The table below lists the substitution energy, density of states near the Fermi level and distance to the site's neighbours of 10 aluminium-doped crystals, as calculated with PBE in Quantum ESPRESSO 7.5.

\begin{tabular}{lrrrrr}
\hline
crystal & crystal structure & defect & substitution energy (eV) & DOS within 0.4 eV of the Fermi level (states/eV per atom) & mean distance to neighbours (Å) \\
\hline
La3Sn & Cu3Au type & Al-doped, cell of 32 atoms & 1.15 & 1.2 & 3.55 \\
PdPtSi2 & P4mm & Al-doped, cell of 32 atoms & -1.08 & 0.2 & 2.58 \\
TiPdGe & P-62m & Al-doped, cell of 27 atoms & 0.57 & 0.7 & 2.67 \\
Co2SiO4 & spinel & Al-doped, cell of 28 atoms & -0.04 & 0.6 & 1.79 \\
Sn4As3P & Pm-3m & Al-doped, cell of 32 atoms & -0.24 & 0.4 & 2.72 \\
PdPtSi & half-Heusler & Al-doped, cell of 24 atoms & -0.37 & 0.4 & 2.53 \\
ZnBe4Pd & F-43m & Al-doped, cell of 24 atoms & -0.55 & 0.1 & 2.59 \\
BaHg & CsCl type & Al-doped, cell of 32 atoms & 0.95 & 0.8 & 3.62 \\
LaIn5Ir & P4/mmm & Al-doped, cell of 28 atoms & 0.30 & 0.4 & 3.30 \\
RhO2 & P4\_2/mnm & Al-doped, cell of 24 atoms & -4.95 & 0.5 & 1.92 \\
\hline
\end{tabular}

Crystals with a higher substitution energy tend, on the whole, to have a higher density of states near the Fermi level as well. One departure concerns Al-doped Sn4As3P and Al-doped RhO2. With a substitution energy of −0.24 eV, Al-doped Sn4As3P exceeds Al-doped RhO2 (−4.95 eV), while its density of states near the Fermi level, at 0.4 states/eV per atom, is lower than that of Al-doped RhO2, at 0.5 states/eV per atom.

Only neutral defects are treated here, and their energies are referenced to the pure elements with which atoms are exchanged.